Table contents: density and volume per atom of 7 crystals that contain copper, from PBEsol calculations performed with Quantum ESPRESSO. Unlike the other columns, the mean atomic mass follows from the chemical formula rather than from calculation.

| crystal | structure | mean atomic mass (u) | density (g/cm³) | volume per atom (Å³) |
|---|---|---|---|---|
| KCuO2 | C2/m | 33.66 | 3.8 | 14.566 |
| Al10Co2Cu2Ir | P4mm | 47.13 | 5.0 | 15.559 |
| Ba2CuAg3O4 | C2/m | 72.58 | 6.8 | 17.634 |
| Al2CuAu | P2/m | 78.62 | 8.8 | 14.857 |
| TaGaCu2 | Heusler | 94.44 | 11.5 | 13.602 |
| Cu3Ir | Cmmm | 95.71 | 12.8 | 12.409 |
| Cu3Pt | P-6m2 | 96.43 | 12.8 | 12.506 |

The data show a general trend of density rising with mean atomic mass.